# Table of density, lattice parameter a and band gap for crystals of space group P4_2/mnm

6 crystals of space group P4_2/mnm were calculated with LAK in VASP. The table gives their density, lattice parameter a and band gap. The mean atomic mass is not a calculated result. It follows from the formula.

| crystal | density (g/cm³) | a (Å) | band gap (eV) | mean atomic mass (u) |
|---|---|---|---|---|
| MgO | 2.703 | 5.5096 | 4.26 | 20.2 |
| SnO2 | 6.819 | 4.7797 | 1.93 | 50.2 |
| BiO2 | 8.412 | 5.1484 | 0.00 | 80.3 |
| PbCl2 | 4.429 | 6.7978 | 3.64 | 92.7 |
| PbBr2 | 5.052 | 7.1884 | 3.15 | 122.3 |
| Ir | 21.461 | 4.6789 | 0.00 | 192.2 |

Ir has the highest density in the table, 21.461 g/cm³, and MgO the lowest, 2.703 g/cm³. The band gap and the density tend to move in opposite directions across the table.